For 15 crystals of three elements, we calculated the elastic constant C11, Young's modulus and elastic constant C12 with PBEsol as implemented in GPAW 26.7.0. Unlike the other columns, the mean atomic mass was not calculated but taken from the formula.

```
crystal                C11 (GPa)  Young's modulus (GPa)  mean atomic mass (u)  C12 (GPa)
Cs2SnBr6 (Fm-3m)            16.9                     16                    96       8.21
Na3PSe4 (P-42_1c)           40.6                     21                    52      14.02
Cu3AgO2 (R-3m)             109.4                     32                    55      68.43
LaTlHg2 (Heusler)           69.3                     40                   186      56.97
HgCdSe2 (P-4m2)             76.9                     40                   118      33.15
Cd3HgSe4 (P-43m)            64.1                     42                   107      46.88
AlGa2Bi3 (I-4m2)            74.0                     54                   132      22.30
SrMgTe2 (P4/mmm)            71.0                     59                    92      34.01
LuZnSn (half-Heusler)      119.6                     73                   120      43.72
BaTeS2 (P-42_1m)            80.2                     74                    82      33.67
Co2NCl (P-4m2)             238.2                     87                    42      45.82
GaCuS2 (P4/mmm)            165.8                    131                    49      75.09
Al2CuIr (P4/mmm)           263.1                    212                    77     134.84
Y2InN3 (I4/mmm)            317.4                    271                    56      73.24
Al2NiRu (P4/mmm)           299.6                    271                    53     141.60
```

On the whole, the elastic constant C12 and the elastic constant C11 rise together, with a higher elastic constant C12 mostly matching a higher elastic constant C11. LaTlHg2 and BaTeS2 run against this tendency. LaTlHg2 has the higher elastic constant C12 of the two (56.97 GPa against 33.67 GPa), yet its elastic constant C11 is lower (69.3 GPa against 80.2 GPa). The highest elastic constant C12 in the table belongs to Al2NiRu, at 141.60 GPa, and the lowest elastic constant C12 to Cs2SnBr6, at 8.21 GPa.